**Computed mean nearest-neighbour distances for crystals that contain titanium**

The table lists the mean nearest-neighbour distances of 12 crystals that contain titanium, as calculated with r2SCAN in the unnamed plane-wave code. The mean atomic mass is derived from the chemical formula rather than from the calculations.

| crystal | mean nearest-neighbour distance (Å) | mean atomic mass (u) |
|---|---|---|
| TiSiO4 (R3m) | 1.665 | 23 |
| TiVO4 (P2_12_12_1) | 1.825 | 27 |
| Sr2ZrTiO6 (Pmm2) | 2.086 | 41 |
| ZrTiN2 (C2/m) | 2.158 | 42 |
| ZrTi2NbSi8 (Cm) | 2.513 | 42 |
| ZrTi4Nb3N8 (R3m) | 2.150 | 42 |
| Lu2Ti2O7 (Fd-3m) | 2.008 | 51 |
| Zr4HfTiN6 (Cm) | 2.239 | 56 |
| Ti2CdSi (P4/mmm) | 2.843 | 59 |
| Ba4ZrHf2TiO12 (I4/mmm) | 2.212 | 62 |
| TiTaAl5W (P4/mmm) | 2.765 | 68 |
| ZrTiSn2 (Pmn2_1) | 2.821 | 94 |

The largest mean nearest-neighbour distance in the table is found for Ti2CdSi (2.843 Å), the smallest for TiSiO4 (1.665 Å). Crystals with a larger mean nearest-neighbour distance mostly have a higher mean atomic mass as well.

An exception is seen for ZrTiN2 and Lu2Ti2O7: ZrTiN2 has the larger mean nearest-neighbour distance of the two (2.158 Å against 2.008 Å), yet its mean atomic mass is lower (42 u against 51 u). For Ti2CdSi and ZrTiSn2, the values of mean nearest-neighbour distance lie close together (2.843 Å, 2.821 Å), whereas those of mean atomic mass do not (59 u, 94 u). Calculations of this kind do not establish that every one of these crystals can be made. Some of them exist only on paper.